Results for boron-doped crystals: substitution energy and maximum gap near the Fermi level

Here we report calculated substitution energy and maximum gap near the Fermi level for 6 boron-doped crystals. All values come from PBE calculations run in SIESTA 5.4.2.

| crystal | crystal structure | defect | substitution energy (eV) | max. gap near the Fermi level (eV) |
|---|---|---|---|---|
| Si2N2O | Cmc2_1 | B-doped, cell of 30 atoms | 2.5 | 4.9 |
| GaAlN2 | P3m1 | B-doped, cell of 36 atoms | -0.1 | 2.8 |
| SiC | wurtzite | B-doped, +1.5% biaxial strain in the (0001) plane, cell of 36 atoms | 2.1 | 2.1 |
| LiC | Immm | B-doped, −1.5% biaxial strain in the (100) plane, cell of 32 atoms | 2.5 | 1.7 |
| Si3SnC4 | P3m1 | B-doped, cell of 32 atoms | 0.7 | 0.4 |
| Si5PbC6 | P3m1 | B-doped, cell of 36 atoms | 1.0 | 0.3 |

We find no clear relation between the substitution energy and the maximum gap near the Fermi level in this table.

The defects considered here are neutral. Their energies are given for atoms exchanged with the pure elements.